## Table of maximum zone-centre phonon frequency without LO shift and density for crystals that contain cadmium

Below are 10 crystals that contain cadmium with their maximum zone-centre phonon frequency without LO shift and density. All values were calculated with PET-OMAD-S+D3(BJ) using UPET 0.3.1.

```
crystal       structure  max. phonon at Γ, no LO shift (cm⁻¹)  density (g/cm³)
ZnCdSe2            P3m1                                   220              5.7
ZnCdSe2             R3m                                   222              5.7
Cd2Hg2Te3S           Pm                                   264              7.0
MgZn2CdTe4           Pm                                   282              5.4
Mg2Cd3Hg3Se8       P222                                   301              6.2
Cd2BrCl3          P-6m2                                   311              3.9
Cd2PI              P3m1                                   321              5.4
Zn4CdS5             R3m                                   362              4.5
LiInCd2Se4        I-42m                                   372              5.3
CdSiP2            I-42d                                   493              4.1
```

Among these, CdSiP2 has the highest maximum zone-centre phonon frequency without LO shift (493 cm⁻¹) and ZnCdSe2 (P3m1) has the lowest maximum zone-centre phonon frequency without LO shift (220 cm⁻¹). Crystals with a higher density tend to have a lower maximum zone-centre phonon frequency without LO shift.

Compare LiInCd2Se4 with Cd2BrCl3. Although the density of LiInCd2Se4 is higher (5.3 g/cm³ against 3.9 g/cm³), its maximum zone-centre phonon frequency without LO shift is higher, at 372 cm⁻¹ against 311 cm⁻¹. For the 4 crystals that contain zinc, the mean maximum zone-centre phonon frequency without LO shift comes to 272 cm⁻¹. The remaining crystals average 344 cm⁻¹.